The table below lists the band gap, volume per atom and maximum zone-centre phonon frequency without LO shift of 6 crystals of space group P6_3mc. All values were calculated with rVV10 using the unnamed code.

| crystal | band gap (eV) | volume per atom (Å³) | max. phonon at Γ, no LO shift (cm⁻¹) |
|---|---|---|---|
| PtS2 | 0.7 | 19.83 | 322 |
| ZrS2 | 0.9 | 23.35 | 332 |
| SnS2 | 0.8 | 23.66 | 330 |
| VS2 | 0.0 | 17.86 | 413 |
| MoS2 | 0.0 | 18.31 | 383 |
| WS2 | 0.0 | 18.51 | 365 |

As a rule, though not without exceptions, the crystals with the larger band gaps are also those with the larger volumes per atom. The tendency does not hold for ZrS2 and SnS2. Here ZrS2 has the larger band gap (0.9 eV, against 0.8 eV for SnS2), but its volume per atom, 23.35 Å³, is smaller than the 23.66 Å³ found for SnS2.